Calculations with optB86b-vdW in VASP 6.6.1 provide the Fermi velocity and density of states near the Fermi level of the 7 crystals that contain aluminium shown in the table below. The geometries were not optimised in this step, having previously been relaxed with PBEsol. The mean atomic mass given in the table is not a result of the calculations but follows directly from the formula.

| crystal | structure | mean atomic mass (u) | mean Fermi velocity (×10⁵ m/s) | DOS within 0.2 eV of the Fermi level (states/eV per atom) |
|---|---|---|---|---|
| AlCoCu | half-Heusler | 49.8 | 3.07 | 0.83 |
| TiAl | C2/m | 37.4 | 3.32 | 0.65 |
| AlW | Cmcm | 105.4 | 3.93 | 0.62 |
| TiAlRu2 | P4/mmm | 69.2 | 3.90 | 0.61 |
| AlNi | CsCl type | 42.8 | 7.48 | 0.41 |
| Al2Pt | antifluorite | 83.0 | 9.87 | 0.39 |
| Al2CuAg | Pmmm | 56.3 | 11.13 | 0.25 |

The density of states near the Fermi level is highest for AlCoCu, at 0.83 states/eV per atom, and lowest for Al2CuAg, at 0.25 states/eV per atom. A higher density of states near the Fermi level is, for the most part, accompanied by a lower Fermi velocity. One departure concerns AlW and TiAlRu2. With a density of states near the Fermi level of 0.62 states/eV per atom, AlW exceeds TiAlRu2 (0.61 states/eV per atom), while its Fermi velocity, at 3.93 ×10⁵ m/s, is higher than that of TiAlRu2, at 3.90 ×10⁵ m/s.